This table holds calculated formation energy and volume per atom for 11 crystals of space group R3m that contain phosphorus. The calculations used PBEsol and were run in VASP 6.6.1.

<table>
<tr><th>crystal</th><th>formation energy (eV/atom)</th><th>volume per atom (Å³)</th></tr>
<tr><td>In4SbAsP2</td><td>-0.1276</td><td>28.3</td></tr>
<tr><td>In5As2P3</td><td>-0.1928</td><td>26.5</td></tr>
<tr><td>In7AsP6</td><td>-0.1984</td><td>25.8</td></tr>
<tr><td>AlTlAsP</td><td>-0.1209</td><td>24.9</td></tr>
<tr><td>CdGeBiP</td><td>0.0835</td><td>24.7</td></tr>
<tr><td>Be2Pb2As3P</td><td>0.1005</td><td>22.6</td></tr>
<tr><td>Ga4SbAsP4</td><td>-0.1551</td><td>22.3</td></tr>
<tr><td>AuAsPCl</td><td>0.1486</td><td>21.6</td></tr>
<tr><td>Al5As2P3</td><td>-0.5102</td><td>21.4</td></tr>
<tr><td>Ga5As2P3</td><td>-0.3598</td><td>21.1</td></tr>
<tr><td>Li2Cd2PN</td><td>-0.1826</td><td>15.4</td></tr>
</table>

The formation energy is highest for AuAsPCl (0.1486 eV/atom) and lowest for Al5As2P3 (-0.5102 eV/atom). In this table, the formation energy and the volume per atom show no clear relation. Along Al5As2P3 -0.5102 eV/atom, Ga5As2P3 -0.3598 eV/atom, In5As2P3 -0.1928 eV/atom, where one element moves down its group, the formation energy rises step by step.